This file holds maximum gap near the Fermi level and substitution energy for 13 point defects in crystals that contain arsenic. The values come from PBEsol calculations run in VASP 6.6.1.

| crystal | crystal structure | defect | max. gap near the Fermi level (eV) | substitution energy (eV) |
|---|---|---|---|---|
| Na3AsS4 | I-43m | Si-doped, cell of 32 atoms | 1.4 | -1.022 |
| Al4SbAs3 | Pmm2 | Bi-doped, cell of 32 atoms | 0.6 | 0.554 |
| AlB2Sb2As | P3m1 | P-doped, cell of 24 atoms | 0.6 | -0.554 |
| Ga5As3P2 | R3m | Si-doped, cell of 40 atoms | 0.7 | 1.228 |
| AlGa2As2P | I-4m2 | Si-doped, cell of 30 atoms | 1.2 | 1.651 |
| Ga3AsP2 | Cmc2_1 | Cd-doped, cell of 24 atoms | 0.8 | 1.329 |
| ZnSiAsP | Cc | Al-doped, cell of 32 atoms | 1.0 | 0.173 |
| Ga4AsP3 | P-43m | Sb-doped, cell of 32 atoms | 0.9 | 0.799 |
| Ga3AlAs4 | Cm | Ge-doped, cell of 32 atoms | 0.3 | 1.421 |
| Ca3AsCl3 | Pm-3m | O-doped, cell of 28 atoms | 1.9 | 0.923 |
| GaAlAs2 | R3m | Sb-doped, cell of 28 atoms | 0.8 | 0.609 |
| Ga3As2P | P3m1 | C-doped, cell of 24 atoms | 0.6 | 2.764 |
| LiInAsCl | R3m | Se-doped, cell of 28 atoms | 0.9 | 1.725 |

O-doped Ca3AsCl3 has the largest maximum gap near the Fermi level in the table, 1.9 eV. Ge-doped Ga3AlAs4 has the smallest maximum gap near the Fermi level, 0.3 eV. The maximum gap near the Fermi level does not follow the substitution energy in any clear way in these data.

The defects are neutral. Their energies are for atoms exchanged with the pure elements.